The following table gives the Poisson's ratios of 10 crystals that contain carbon. The values are results of r2SCAN+rVV10 calculations carried out in the unnamed code. Only the mean atomic mass is not a computed value. It is given by the formula of each crystal.

| crystal | structure | mean atomic mass (u) | Poisson's ratio |
|---|---|---|---|
| Ti4CN3 | Pm-3m | 31 | 0.199 |
| Se2C | Pa-3 | 57 | 0.298 |
| Ti2CN | P4/mmm | 30 | 0.201 |
| CO2 | rutile | 15 | 0.289 |
| CO2 | Pa-3 | 15 | 0.297 |
| CO2 | P4_2/mnm | 15 | 0.287 |
| TiC | rock salt | 30 | 0.205 |
| CS2 | Pa-3 | 25 | 0.295 |
| Si3Ge2SnC6 | P-62m | 35 | 0.268 |
| Te2C | Pa-3 | 89 | 0.326 |

Of the crystals in the table, Te2C has the highest Poisson's ratio, at 0.326, and Ti4CN3 the lowest, at 0.199. No clear relation between the Poisson's ratio and the mean atomic mass appears in this table. Dividing the table by whether the crystals contain titanium gives a mean Poisson's ratio of 0.202 for the 3 that do and 0.294 for those that do not.